Calculated values of the electron affinity, ionisation energy and minimum direct gap are presented for 13 films with (11-20) faces that contain sulfur. The calculations were carried out with VASP 6.6.1 at the HSE06 level. The geometries used here were obtained from earlier relaxations with PBEsol.

```
crystal             crystal structure                   film  electron affinity (eV)  ionisation energy (eV)  minimum direct gap (eV)
SnPbSeS(11-20)                    R3m                 10.5 Å                    3.81                     4.6                      1.1
Pb2TeS(11-20)                    R-3m                  8.7 Å                    3.39                     5.0                      1.7
Sn2SeS(11-20)                    R-3m                  4.1 Å                    3.43                     5.2                      2.0
Zn3Cd2Se2S3(11-20)                R3m                  6.0 Å                    3.43                     6.6                      3.2
ZnS(11-20)                   wurtzite                  7.6 Å                    2.93                     6.9                      4.0
Pb3SeS2(11-20)                  P-3m1                  4.2 Å                    2.91                     5.2                      2.5
Cd2TeS(11-20)                    P3m1                  8.7 Å                    3.64                     6.1                      2.4
Cd3TeSeS(11-20)                  P3m1                  8.7 Å                    3.81                     6.1                      2.3
MgHg2SeS2(11-20)                 P3m1                  6.3 Å                    3.91                     6.2                      2.3
SnPbTeS(11-20)                    R3m                  8.6 Å                    3.47                     4.8                      1.4
Ge2TeS(11-20)                     R3m                  4.0 Å                    3.76                     5.2                      1.5
ScInSO(11-20)                       –  7 Å, O at the surface                    2.87                     4.8                      2.1
ScAgS2(11-20)                     R3m                  3.7 Å                    3.38                     6.4                      3.2
```

A higher ionisation energy is, for the most part, accompanied by a larger minimum direct gap. Comparing Ge2TeS(11-20) with ScInSO(11-20) illustrates a departure from the trend. With an ionisation energy of 5.2 eV against 4.8 eV, Ge2TeS(11-20) might be expected to follow the pattern, yet its minimum direct gap of 1.5 eV is smaller than the 2.1 eV found for ScInSO(11-20). Among the 4 crystals that contain lead, the mean ionisation energy is 4.9 eV. The remaining crystals have a mean of 5.9 eV.